**Calculated density and mean nearest-neighbour distance for crystals of space group I4/mmm**

Here are 16 crystals of space group I4/mmm together with their density and mean nearest-neighbour distance. These values are calculated, not measured: the method is PBEsol, and the program is GPAW. The mean atomic mass is not a result of the calculations. It follows directly from the chemical formula.

| crystal | density (g/cm³) | mean nearest-neighbour distance (Å) | mean atomic mass (u) |
|---|---|---|---|
| MgZn2CdO4 | 6.53 | 2.131 | 41.4 |
| MnBe12 | 2.57 | 2.135 | 12.5 |
| Sc3InN4 | 5.52 | 2.225 | 38.2 |
| CeCu2Si2 | 6.76 | 2.511 | 64.7 |
| YPd2Si2 | 7.13 | 2.527 | 71.6 |
| MoSi2 | 6.32 | 2.590 | 50.7 |
| SrLi2Ta2Se7 | 6.27 | 2.597 | 84.7 |
| LaMn4Zn8 | 7.48 | 2.610 | 67.8 |
| TiSi2 | 4.12 | 2.615 | 34.7 |
| NiAg2 | 10.48 | 2.643 | 91.5 |
| Sr4P2O | 3.94 | 2.675 | 61.2 |
| SrGa4 | 5.83 | 2.727 | 73.3 |
| TaMo2 | 12.89 | 2.729 | 124.3 |
| AuSn2 | 10.51 | 2.983 | 144.8 |
| In2Se | 5.68 | 3.101 | 102.9 |
| In3Au | 10.10 | 3.145 | 135.4 |

- Comparing the columns, crystals with a higher mean atomic mass mostly have a larger mean nearest-neighbour distance as well.
- An exception appears with CeCu2Si2 and TiSi2. Although CeCu2Si2 has the higher mean atomic mass (64.7 u against 34.7 u), its mean nearest-neighbour distance of 2.511 Å is smaller than the 2.615 Å of TiSi2.
- Reading down the mean nearest-neighbour distance column, In3Au has the largest value at 3.145 Å, and MgZn2CdO4 has the smallest at 2.131 Å.